Point defects in crystals that contain selenium, with computed defect formation energy, maximum shift of a host atom, outward shift of the neighbours and gap between filled and empty levels

Calculations with r2SCAN in VASP 6.6.1 were carried out for 14 point defects in crystals that contain selenium, and the resulting defect formation energy, maximum shift of a host atom, outward shift of the neighbours and gap between filled and empty levels are tabulated below.

| crystal | crystal structure | defect | defect formation energy (eV) | max. shift of a host atom (Å) | mean outward shift of neighbours (Å) | gap between filled and empty levels (eV) |
|---|---|---|---|---|---|---|
| Sb4Te3Se3 | – | Sb vacancy (site 1 of 4), sheet, cell of 19 atoms | 1.92 | 2.5 | -0.439 | 0.00 |
| GaCd2AgSe4 | Pmn2_1 | Se vacancy (site 2 of 3), cell of 31 atoms | 2.69 | 1.4 | -0.576 | 1.25 |
| Cd2TeSe | C222 | Se vacancy (site 2 of 2), cell of 23 atoms | 3.11 | 0.9 | -0.250 | 1.25 |
| Zn3Te2Se | P3m1 | Te-on-Se antisite (site 2 of 2), cell of 36 atoms | 0.44 | 0.2 | 0.133 | 1.27 |
| Cd5Se2S3 | R3m | Se vacancy (site 2 of 2), cell of 29 atoms | 3.00 | 0.6 | -0.351 | 1.42 |
| CdHgSeS | R3m | S-on-Se antisite, cell of 28 atoms | -0.06 | 0.1 | -0.086 | 0.22 |
| In2CdSe4 | P-42m | In-on-Cd antisite, cell of 28 atoms | 0.92 | 0.0 | -0.032 | 0.00 |
| Cd4Hg2Se3S3 | P3m1 | Se-on-S antisite (next to 1 Cd and 3 Hg), cell of 36 atoms | -0.04 | 0.1 | 0.085 | 0.41 |
| HfSeS | – | Se vacancy, sheet, cell of 35 atoms | 3.64 | 0.4 | 0.394 | 0.00 |
| Mg4CdSe5 | R3m | Se vacancy (site 1 of 5), cell of 29 atoms | 3.91 | 0.9 | -0.295 | 2.12 |
| ZnHgTeSe | P3m1 | Se vacancy, cell of 35 atoms | 2.02 | 0.7 | -0.367 | 0.56 |
| Zn2SeS | R3m | Zn vacancy (next to 1 S and 3 Se), cell of 27 atoms | 3.83 | 0.2 | -0.128 | 0.00 |
| Mg3Zn3SeS5 | P3m1 | S vacancy (site 3 of 5), cell of 35 atoms | 4.71 | 0.3 | -0.223 | 2.05 |
| Mg8TeSe3S4 | P3m1 | S vacancy (site 3 of 4), cell of 47 atoms | 4.91 | 0.3 | -0.172 | 1.95 |

The largest outward shift of the neighbours in the table is found for the Se vacancy in HfSeS, at 0.394 Å, and the smallest outward shift of the neighbours for the Se vacancy in GaCd2AgSe4, at -0.576 Å. As a rule, though not without exceptions, the outward shift of the neighbours is smaller for those crystals whose maximum shift of a host atom is larger. An exception to this is found in the Se vacancy in HfSeS and the S-on-Se antisite in CdHgSeS. The maximum shift of a host atom of the Se vacancy in HfSeS is larger (0.4 Å against 0.1 Å), yet its outward shift of the neighbours is larger, at 0.394 Å compared with -0.086 Å. Neutral defects are considered, and the energies are referred to the pure elements as the source and sink of atoms.